The table below has 9 crystals that contain nitrogen in it. The columns are band gap and formation energy. None of it is measured. It all comes from SCAN runs in VASP.

| crystal | structure | band gap (eV) | formation energy (eV/atom) |
|---|---|---|---|
| Si3N4 | I-43d | 4.74 | -1.25 |
| TaCrN2 | Imm2 | 0.00 | -0.91 |
| Ca2MgAsN | P4/mmm | 0.00 | -1.15 |
| Si2GeN4 | spinel | 3.65 | -0.86 |
| Sc3Al3Ga2N8 | Pm | 3.22 | -1.45 |
| MgGeN2 | P3m1 | 0.47 | -0.55 |
| HfTi2W3N6 | P3m1 | 0.00 | -0.93 |
| B4PN3 | P-43m | 2.16 | -0.67 |
| HfTiNbN3 | P3m1 | 0.00 | -1.66 |

The formation energy doesn't tell you much about the band gap here. They aren't related in any clear way.